We compute the defect formation energy and gap between filled and empty levels of 6 point defects in crystals that contain hafnium with rVV10, using the unnamed code, and collect the results in the table.

```
crystal      crystal structure                                            defect  defect formation energy (eV)  gap between filled and empty levels (eV)
Hf2PtS6                  P-3m1               Hf-on-Pt antisite, cell of 36 atoms                        -2.842                                      0.71
ZrHf3S8                  P-3m1                  H interstitial, cell of 37 atoms                         0.833                                      0.00
ThCa2HfBr12               Pmm2        Br vacancy (site 1 of 8), cell of 31 atoms                         2.553                                      0.00
Hf5Se9S                   P3m1        Se vacancy (site 5 of 9), cell of 44 atoms                         3.530                                      0.00
HfIn2Se3                P2_1/m        Se vacancy (1-fold site), cell of 47 atoms                         2.424                                      0.00
HfPtSn2S8                 P3m1  Sn-on-S antisite (site 7 of 8), cell of 36 atoms                         1.270                                      0.02
```

Crystals with a larger gap between filled and empty levels mostly have a lower defect formation energy. The Sn-on-S antisite in HfPtSn2S8 and the H interstitial in ZrHf3S8 run against this tendency: the Sn-on-S antisite in HfPtSn2S8 has the larger gap between filled and empty levels of the two (0.02 eV against 0.00 eV), yet its defect formation energy, 1.270 eV, is higher than that of the H interstitial in ZrHf3S8, 0.833 eV. The defect formation energy reaches its maximum for the Se vacancy in Hf5Se9S (3.530 eV) and its minimum for the Hf-on-Pt antisite in Hf2PtS6 (-2.842 eV).